The following table gives calculated density of states near the Fermi level and Fermi velocity for 9 crystals of space group Pmmm. The calculations used LDA and were carried out with Quantum ESPRESSO 7.5. The crystal structures were relaxed beforehand with PBE. Mean atomic masses are derived from the formulas and do not depend on the calculations.

| crystal | mean atomic mass (u) | DOS within 0.2 eV of the Fermi level (states/eV per atom) | mean Fermi velocity (×10⁵ m/s) |
|---|---|---|---|
| CuPbSO | 79.7 | 0.38 | 4.9 |
| MnZnNi2 | 59.4 | 0.47 | 4.2 |
| ScNbH2 | 35.0 | 0.49 | 3.1 |
| ZnFeNi2 | 59.7 | 0.72 | 3.5 |
| ZnNi2Re | 92.2 | 0.80 | 2.6 |
| Fe2CoAu | 91.9 | 0.83 | 3.1 |
| TiZnNi2 | 57.7 | 0.85 | 3.0 |
| Co2NiPd | 70.7 | 1.23 | 2.6 |
| AlCo2Ni | 50.9 | 1.31 | 2.0 |

Crystals with a higher density of states near the Fermi level tend to have a lower Fermi velocity, although the relation is not strict. The tendency does not hold for TiZnNi2 and ZnNi2Re. Although the density of states near the Fermi level of TiZnNi2 is higher (0.85 states/eV per atom compared with 0.80 states/eV per atom), its Fermi velocity, 3.0 ×10⁵ m/s, is higher than that of ZnNi2Re, 2.6 ×10⁵ m/s.

Averaged over the 3 crystals that contain cobalt, the Fermi velocity is 2.6 ×10⁵ m/s, while the remaining crystals average 3.6 ×10⁵ m/s. CuPbSO shows the highest Fermi velocity in the set, 4.9 ×10⁵ m/s, while AlCo2Ni shows the lowest, 2.0 ×10⁵ m/s.